# Calculated densities of states near the Fermi level: crystals that contain niobium

Calculated densities of states near the Fermi level are given here for 10 crystals that contain niobium. The method is PBEsol, and the program is CP2K 2026.2. Before these calculations, all structures were relaxed with PBE. No calculation enters the mean atomic mass. It is fixed by the composition.

```
crystal	structure	DOS within 0.2 eV of the Fermi level (states/eV per atom)	mean atomic mass (u)
Ta2Nb3N5	Cm	0.08	71.1
Ta2NbSi6	C222	0.37	69.3
TiNbInC	P-6m2	0.37	66.9
NbAl5CuW	P4/mmm	0.40	59.4
NbN	NiAs type	0.20	53.5
NbC	rock salt	0.37	52.5
Na2NbAuO4	P-6m2	0.16	50.0
Ti2NbPbO6	R32	0.59	49.2
Nb4CrCN4	R3m	0.42	49.2
TiNb4CN4	R3m	0.44	48.8
```

A higher mean atomic mass mostly goes with a lower density of states near the Fermi level. This is a tendency, not a strict rule. One exception is Ta2NbSi6. Its mean atomic mass of 69.3 u exceeds the 50.0 u of Na2NbAuO4. Its density of states near the Fermi level, 0.37 states/eV per atom, is nevertheless higher than the 0.16 states/eV per atom of Na2NbAuO4.